This table gives band gap and energy above the bulk for 10 sheets that contain yttrium, all values calculated with PBE+D3(BJ) in GPAW.

| crystal | form | band gap (eV) | energy above the bulk (J/m²) |
|---|---|---|---|
| YInSe2S | 2 layers | 0.9 | 0.373 |
| LaYC2I2 | single layer | 0.0 | 0.263 |
| Y2Bi2Te3Se3 | single layer | 1.4 | 0.451 |
| YScCl2 | 2 layers | 0.0 | 0.258 |
| YCl | 2 layers | 0.0 | 0.236 |
| YScCl6 | 2 layers | 4.1 | 0.174 |
| YBiTe3 | single layer | 1.2 | 0.475 |
| Y2Se3 | 2 layers | 1.8 | 0.338 |
| YBiSe2S | 2 layers | 0.5 | 0.432 |
| YCl3 | single layer | 5.0 | 0.155 |

Across the table, band gap does not follow energy above the bulk in any evident way.